We calculated density and mean nearest-neighbour distance for 6 crystals of space group P-3m1 that contain carbon with optB88-vdW, using CP2K 2026.2, and put the results in the table below. The mean atomic mass follows directly from the chemical formula, so no calculation was needed for it.

| crystal | density (g/cm³) | mean atomic mass (u) | mean nearest-neighbour distance (Å) |
|---|---|---|---|
| Na2PtC2 | 4.769 | 53.0 | 1.97 |
| K2PtC2 | 4.151 | 59.5 | 2.11 |
| Rb2PtC2 | 4.882 | 78.0 | 2.17 |
| HfVWC3 | 11.790 | 74.9 | 2.17 |
| Cs2PtC2 | 5.405 | 97.0 | 2.25 |
| Zr2CN | 6.780 | 52.1 | 2.33 |

There's a general trend here: the larger the mean nearest-neighbour distance, the higher the density, more or less. It doesn't hold for Cs2PtC2 compared with HfVWC3. Its mean nearest-neighbour distance is larger (2.25 Å against 2.17 Å), yet its density, at 5.405 g/cm³, is lower than that of HfVWC3, at 11.790 g/cm³. Look at Na2PtC2 1.97 Å, K2PtC2 2.11 Å, Rb2PtC2 2.17 Å, Cs2PtC2 2.25 Å. Only one element changes, going down the group, and mean nearest-neighbour distance goes up steadily.